## Volume per atom, Fermi velocity and formation energy for a set of crystals of space group P4mm

For 16 crystals of space group P4mm, the volume per atom, Fermi velocity and formation energy below were calculated with rev-vdW-DF2 in VASP 6.6.1.

| crystal | volume per atom (Å³) | mean Fermi velocity (×10⁵ m/s) | formation energy (eV/atom) |
|---|---|---|---|
| AlInPI | 27.12 | 5.82 | -0.125 |
| TlAuO2 | 15.46 | 3.61 | -0.253 |
| CuAgSn2 | 20.53 | 8.76 | 0.067 |
| TiTaRhRu | 15.11 | 3.66 | -0.546 |
| Cu2AsCl | 18.82 | 4.90 | -0.101 |
| Fe2SeS | 17.01 | 2.73 | -0.457 |
| InAuO2 | 14.11 | 2.21 | -0.411 |
| YAuO2 | 14.07 | 2.32 | -1.656 |
| MnZnO2 | 11.88 | 4.66 | -1.211 |
| In2BiAs | 27.47 | 5.88 | 0.026 |
| ZnCdSe2 | 25.47 | 4.44 | -0.107 |
| Ni2AsCl | 16.98 | 2.42 | -0.146 |
| Mn2SeS | 17.38 | 2.62 | -0.467 |
| CdPbSe2 | 27.75 | 5.38 | -0.307 |
| InFePI | 24.88 | 3.46 | 0.123 |
| Mn2TeSe | 20.07 | 2.65 | -0.172 |

At 27.75 Å³, the volume per atom of CdPbSe2 is the largest. At 11.88 Å³, that of MnZnO2 is the smallest. As a tendency, the formation energy is higher where the volume per atom is larger. Compare CdPbSe2 and Cu2AsCl: CdPbSe2 has the larger volume per atom (27.75 Å³, 18.82 Å³), but the lower formation energy (-0.307 eV/atom, -0.101 eV/atom). Likewise, AlInPI has a larger volume per atom than CuAgSn2, 27.12 Å³ compared with 20.53 Å³, and still its formation energy is lower, -0.125 eV/atom compared with 0.067 eV/atom. The 4 crystals that contain oxygen have a mean volume per atom of 13.88 Å³, the others one of 21.55 Å³. The volume per atom of InAuO2, 14.11 Å³, is close to that of YAuO2, 14.07 Å³. The formation energy is not: -0.411 eV/atom for InAuO2, -1.656 eV/atom for YAuO2.